# Computed formation energy, density and Fermi velocity for crystals that contain iron

For this table we took 10 crystals that contain iron and ran PBEsol calculations in VASP 6.6.1 to get their formation energy, density and Fermi velocity.

| crystal | structure | formation energy (eV/atom) | density (g/cm³) | mean Fermi velocity (×10⁵ m/s) |
|---|---|---|---|---|
| Fe2PdPt | Pmmm | -0.12 | 12.91 | 4.433 |
| Fe2CoNi | Cmmm | 0.01 | 8.84 | 2.806 |
| FePd3 | Cmmm | -0.03 | 11.13 | 3.100 |
| MnFe3 | Pmm2 | -0.05 | 9.32 | 3.059 |
| Fe3Ni | C2/m | 0.07 | 8.66 | 2.368 |
| Ti2FeRu | P4/mmm | -0.60 | 7.89 | 3.594 |
| ZnFeTe2 | R3m | 0.04 | 5.84 | 1.346 |
| GaFe2Au | Heusler | 0.09 | 11.76 | 3.124 |
| FeCoNi2 | R-3m | 0.01 | 9.12 | 3.036 |
| Fe2NiRu | P4/mmm | 0.16 | 9.77 | 2.283 |

- Fe2PdPt stood out with the highest Fermi velocity of the set, 4.433 ×10⁵ m/s, and ZnFeTe2 with the lowest Fermi velocity, 1.346 ×10⁵ m/s.
- On the whole, formation energy and Fermi velocity pulled in opposite directions here. Where the formation energy was higher, the Fermi velocity was mostly lower.
- GaFe2Au and Fe2CoNi were among the cases that broke the trend. With 0.09 eV/atom, GaFe2Au had a formation energy that was higher than the 0.01 eV/atom of Fe2CoNi, and still its Fermi velocity of 3.124 ×10⁵ m/s was higher than the 2.806 ×10⁵ m/s of Fe2CoNi.